# Mean nearest-neighbour distances of crystals of space group P3m1: calculated values

Below are 18 crystals of space group P3m1. Their mean nearest-neighbour distances were computed at the PBE level with SIESTA 5.4.2. The calculations do not produce the mean atomic mass. That value is fixed by the composition of each crystal.

| crystal | mean atomic mass (u) | mean nearest-neighbour distance (Å) |
|---|---|---|
| Ga3AlN4 | 36.5 | 1.95 |
| GaInSbAs | 95.3 | 2.65 |
| VPbCO | 71.5 | 1.96 |
| Cd3HgSeS3 | 89.1 | 2.60 |
| InAgSn | 113.8 | 3.02 |
| HgPbSeS | 129.7 | 2.71 |
| AlGa3Sb4 | 90.4 | 2.70 |
| AlInAsP | 61.9 | 2.51 |
| Al3Ga3PN5 | 32.6 | 1.98 |
| AlGa2In3N6 | 49.6 | 2.02 |
| CdHgS2 | 94.3 | 2.56 |
| In2Au3SnBi3 | 174.0 | 2.95 |
| AlGaSbP3 | 51.9 | 2.44 |
| Zn3HgSeS3 | 71.5 | 2.42 |
| GaInBAs3 | 70.0 | 2.34 |
| TiTaNbC3 | 59.6 | 2.21 |
| In3CuAg2Au9 | 159.8 | 2.74 |
| AgPt | 151.5 | 2.82 |

Compare any two crystals in the table. In most cases, the one with the higher mean atomic mass also has the larger mean nearest-neighbour distance. An exception to the trend: VPbCO has a higher mean atomic mass than AlGaSbP3 (71.5 u against 51.9 u), but a smaller mean nearest-neighbour distance (1.96 Å against 2.44 Å). Likewise, In3CuAg2Au9 does not follow the tendency when set beside InAgSn. Its mean atomic mass of 159.8 u is higher than the 113.8 u of InAgSn. Its mean nearest-neighbour distance of 2.74 Å is nevertheless smaller than the 3.02 Å of InAgSn. Of all the crystals, InAgSn has the largest mean nearest-neighbour distance, with 3.02 Å. At the other end stands Ga3AlN4, with 1.95 Å.